## Films with (0001) faces: work function and surface energy

For 7 films with (0001) faces, the work function and surface energy were calculated with PBE in GPAW 26.7.0 with local orbitals, and the results are collected below.

```
crystal       crystal structure    film  work function (eV)  surface energy (J/m²)
Mg3Au(0001)            P6_3/mmc  17.0 Å                3.29                   0.98
NbW4(0001)                 R-3m   4.6 Å                3.90                   3.44
In(0001)                   R-3m   9.8 Å                3.93                   0.34
HfSn2(0001)              P6_222  12.8 Å                4.03                   1.19
WPb2(0001)               P6_222  10.1 Å                4.14                   0.50
Al3Cu2(0001)              P-3m1   5.1 Å                4.32                   1.11
Mn3Sn(0001)            P6_3/mmc   8.6 Å                4.37                   1.48
```

In this table, the work function and the surface energy show no clear relation to each other. NbW4(0001) and In(0001) have nearly the same work function, 3.90 eV and 3.93 eV, but clearly different surface energies, 3.44 J/m² and 0.34 J/m².